## Results for crystals of space group P6/mmm: net spin moment per atom outside the frozen 4f shells and volume per atom

The following table gives the net spin moment per atom outside the frozen 4f shells and volume per atom of 17 crystals of space group P6/mmm. Every value in it was calculated with PBE in VASP 6.6.1.

```
crystal       net moment per atom, without frozen 4f (μB)  volume per atom (Å³)
Ho5Mn3Co18B4                                         0.70                  12.6
PrCr2Al9                                             0.00                  17.9
ErFe6Ge6                                             0.00                  14.0
SmMn6Si6                                             0.00                  13.5
SmMn6Si2Ge4                                          0.90                  14.4
PrFe6Si6                                             0.00                  13.1
HoGa2Co3                                             0.18                  14.8
TbGaNi4                                              0.00                  14.3
Ho2MnSi3                                             0.34                  18.6
TbFe3NiC                                             0.81                  12.4
TbMn6Ge6                                             0.00                  14.6
Nd3Fe4Ni9B2                                          0.68                  13.6
DyNi4C                                               0.00                  12.2
TbFe6Ge2Sn4                                          0.96                  16.4
Nd2Ni9B6                                             0.00                  11.7
Tm5V21B4                                             0.00                  15.2
Dy3Ni13B2                                            0.09                  12.7
```

I find the largest volume per atom for Ho2MnSi3, at 18.6 Å³, and the smallest for Nd2Ni9B6, at 11.7 Å³. In this set, the net spin moment per atom outside the frozen 4f shells and the volume per atom appear to vary independently of each other. Among the 6 crystals that contain nickel, the volume per atom averages 12.8 Å³. Among the others it averages 15.0 Å³.

As a rule, PBE overestimates volumes a little, so the densities it gives are a little low.